**Selenium-doped crystals that contain sulfur: gap between filled and empty levels and change in volume per atom**

The gap between filled and empty levels and change in volume per atom listed here for 7 selenium-doped crystals that contain sulfur are calculated values. We obtained them with PBEsol in the unnamed code.

| crystal | crystal structure | defect | gap between filled and empty levels (eV) | change in volume (%) |
|---|---|---|---|---|
| RuS2 | Pa-3 | Se-doped, cell of 48 atoms | 0.4 | 0.6 |
| Ga2S3 | P6_1 | Se-doped, cell of 30 atoms | 1.7 | 0.7 |
| MgCd5S6 | P3m1 | Se-doped, cell of 36 atoms | 1.2 | 0.7 |
| CdHgS2 | Pna2_1 | Se-doped, cell of 32 atoms | 0.2 | 0.8 |
| ZnAg2SnS4 | I-42m | Se-doped, cell of 32 atoms | 0.1 | 0.9 |
| BeCd3S4 | P-43m | Se-doped, cell of 32 atoms | 1.6 | 0.9 |
| Cu2SiS3 | Cmc2_1 | Se-doped, cell of 36 atoms | 1.2 | 1.0 |

The change in volume per atom and the gap between filled and empty levels do not follow each other in any clear way here.